### Crystals of four elements: minimum direct gap, mean nearest-neighbour distance and formation energy

We run PBE calculations in VASP 6.6.1 on 17 crystals of four elements and collect their minimum direct gap, mean nearest-neighbour distance and formation energy in the table below. The formula alone fixes the mean atomic mass, so that column needs no calculation.

| crystal | structure | minimum direct gap (eV) | mean nearest-neighbour distance (Å) | mean atomic mass (u) | formation energy (eV/atom) |
|---|---|---|---|---|---|
| ZrHfPb2O6 | Fm-3m | 2.37 | 2.252 | 78 | −2.5089 |
| Ga2Tl2Te3Se | Fmm2 | 0.53 | 2.787 | 126 | −0.4101 |
| LiNbZnO4 | P4_322 | 4.11 | 1.934 | 33 | −2.2168 |
| LaZrNO2 | Pmma | 1.42 | 2.164 | 55 | −2.6497 |
| Y2Al3GaN6 | Cm | 2.27 | 1.969 | 34 | −1.1534 |
| Pb6Te3Se2S | C2 | 0.58 | 3.042 | 151 | −0.4641 |
| In4Te2SeS | Cm | 0.56 | 2.818 | 103 | −0.3490 |
| RbKAu6S4 | Cm | 1.42 | 2.498 | 120 | −0.3331 |
| Sr3ZrHf2O9 | P4/mmm | 3.79 | 2.243 | 57 | −3.3416 |
| BaTiAl2O6 | Imm2 | 2.08 | 1.955 | 34 | −2.7473 |
| KLiSnN2 | P-4m2 | 0.65 | 2.270 | 39 | −0.0522 |
| Sc3Al4InN8 | R-3m | 1.41 | 2.122 | 29 | −1.1866 |
| KAgIBr | R3m | 2.20 | 3.095 | 88 | −0.9929 |
| Al2InP2N | I-4m2 | 0.27 | 2.220 | 41 | −0.4551 |
| HfCdCu2O4 | C2/m | 1.42 | 1.933 | 60 | −1.7054 |
| BaTa2Nb2O11 | R-3m | 2.55 | 1.939 | 54 | −2.8088 |
| GaInCu2O4 | P-6m2 | 0.78 | 1.927 | 47 | −1.1855 |

The table shows a clear tendency. Crystals whose mean nearest-neighbour distance is larger mostly have a mean atomic mass that is higher too. One exception shows up with KLiSnN2 and HfCdCu2O4: KLiSnN2 has the larger mean nearest-neighbour distance (2.270 Å against 1.933 Å), and still its mean atomic mass is lower, 39 u against 60 u.